Here we look at 8 hydrogen interstitials. The table shows their maximum shift of a host atom and defect formation energy. We calculated these values with PBE, using VASP.

```
crystal  crystal structure                                                                     defect  max. shift of a host atom (Å)  defect formation energy (eV)
TiSn3S8               R-3m                                           H interstitial, cell of 25 atoms                          0.262                        -0.091
Sn2SeS3               Ima2                                           H interstitial, cell of 25 atoms                          0.246                         0.404
YTaO4                 P2_1                                           H interstitial, cell of 25 atoms                          0.231                         1.653
Si3N4               P6_3/m                                           H interstitial, cell of 43 atoms                          0.217                         3.884
Zr3TiN4               Pmmm                                           H interstitial, cell of 33 atoms                          0.141                         1.524
ZrTi2N3              P-3m1                                           H interstitial, cell of 25 atoms                          0.104                         1.831
NiS               P4_2/mmc                                           H interstitial, cell of 33 atoms                          0.074                        -0.033
Ni                  I4/mmm  H interstitial, +1.5% biaxial strain in the (001) plane, cell of 28 atoms                          0.039                         0.063
```

Does the maximum shift of a host atom depend on the defect formation energy here? The table gives no clear sign of it. The defect energies are for atoms exchanged with the pure elements. All of the defects are neutral.